# Crystals of space group C2 that contain phosphorus: band gaps

We calculate the band gaps of 9 crystals of space group C2 that contain phosphorus with PBEsol, using GPAW 26.7.0, and collect the results in the table below. All structures come from a prior relaxation with PBE. We take the mean atomic mass from the formula, not from the calculations.

```
crystal	mean atomic mass (u)	band gap (eV)
In6SbAsP4	84.12	0.00
ZnAl2P2I2	62.16	1.00
TaNbP2	83.95	0.00
NaGaP2S7	34.46	1.89
Zn2GeP2I2	74.16	0.77
TaNb3P4	72.95	0.00
Al2Ga3In3P8	53.46	1.30
Ta3NbP4	94.96	0.00
Al6Sb2AsP3	47.77	0.72
```

The mean atomic mass of Zn2GeP2I2 (74.16 u) is close to that of TaNb3P4 (72.95 u), while their band gaps differ clearly: 0.77 eV against 0.00 eV. The table shows a tendency for band gap to fall where mean atomic mass rises.

Compare ZnAl2P2I2 with Al6Sb2AsP3: ZnAl2P2I2 has the higher mean atomic mass, 62.16 u against 47.77 u, while its band gap of 1.00 eV is larger than the 0.72 eV of Al6Sb2AsP3. Averaging the band gap gives 0.00 eV over the 3 crystals that contain niobium and 0.95 eV over the others.

Calculations of this kind do not show whether all of these crystals can be made, and some of them exist only on paper.